PBEsol calculations in VASP give the density of states near the Fermi level, mean nearest-neighbour distance and surface energy of the 8 films with (001) faces listed here.

```json
[
  {"crystal": "Ag2Pt3(001)", "crystal structure": "C2/m", "film": "9.0 Å", "DOS within 0.2 eV of the Fermi level (states/eV per atom)": 0.869, "mean nearest-neighbour distance (Å)": 2.71, "surface energy (J/m²)": 1.5},
  {"crystal": "TiMo2(001)", "crystal structure": "Fmmm", "film": "13.1 Å", "DOS within 0.2 eV of the Fermi level (states/eV per atom)": 1.037, "mean nearest-neighbour distance (Å)": 2.63, "surface energy (J/m²)": 2.9},
  {"crystal": "ZrPt(001)", "crystal structure": "Cmcm", "film": "8.5 Å", "DOS within 0.2 eV of the Fermi level (states/eV per atom)": 0.780, "mean nearest-neighbour distance (Å)": 2.69, "surface energy (J/m²)": 2.1},
  {"crystal": "CoNiSi4(001)", "crystal structure": "C2/m", "film": "19.3 Å", "DOS within 0.2 eV of the Fermi level (states/eV per atom)": 0.285, "mean nearest-neighbour distance (Å)": 2.29, "surface energy (J/m²)": 2.0},
  {"crystal": "LiCoAs(001)", "crystal structure": "P4/nmm", "film": "18.2 Å", "DOS within 0.2 eV of the Fermi level (states/eV per atom)": 0.755, "mean nearest-neighbour distance (Å)": 2.43, "surface energy (J/m²)": 0.4},
  {"crystal": "ZrTi4N5(001)", "crystal structure": "I4/m", "film": "8.6 Å", "DOS within 0.2 eV of the Fermi level (states/eV per atom)": 0.467, "mean nearest-neighbour distance (Å)": 2.03, "surface energy (J/m²)": 1.5},
  {"crystal": "NiSi(001)", "crystal structure": "Pnma", "film": "11.1 Å", "DOS within 0.2 eV of the Fermi level (states/eV per atom)": 0.382, "mean nearest-neighbour distance (Å)": 2.26, "surface energy (J/m²)": 2.2},
  {"crystal": "GaP(001)", "crystal structure": "rock salt", "film": "5.1 Å", "DOS within 0.2 eV of the Fermi level (states/eV per atom)": 0.594, "mean nearest-neighbour distance (Å)": 2.44, "surface energy (J/m²)": 0.5}
]
```

TiMo2(001) has the highest surface energy, 2.9 J/m², and LiCoAs(001) the lowest, 0.4 J/m². Across this table, density of states near the Fermi level and surface energy are not clearly related.